Values of density of states near the Fermi level, Fermi velocity and mean nearest-neighbour distance were computed with PBE+D3 in CP2K 2026.2 for 6 crystals that contain zinc. They are listed below.

| crystal | DOS within 0.2 eV of the Fermi level (states/eV per atom) | mean Fermi velocity (×10⁵ m/s) | mean nearest-neighbour distance (Å) |
|---|---|---|---|
| LaZn2 (P6/mmm) | 0.84 | 3.98 | 2.860 |
| Li3Zn (Fm-3m) | 0.44 | 7.72 | 2.743 |
| Zn2Au (antifluorite) | 0.36 | 11.37 | 2.605 |
| LiZn (R-3m) | 0.32 | 9.99 | 2.676 |
| ZnAl (R-3m) | 0.30 | 14.66 | 2.739 |
| ZnCu (CsCl type) | 0.24 | 13.58 | 2.527 |

A higher density of states near the Fermi level usually goes together with a lower Fermi velocity in this table. This does not hold for Zn2Au and LiZn: Zn2Au has the higher density of states near the Fermi level of the two, 0.36 states/eV per atom compared with 0.32 states/eV per atom, while its Fermi velocity of 11.37 ×10⁵ m/s is higher than the 9.99 ×10⁵ m/s of LiZn. The highest density of states near the Fermi level in the table is that of LaZn2, 0.84 states/eV per atom, and the lowest is that of ZnCu, 0.24 states/eV per atom.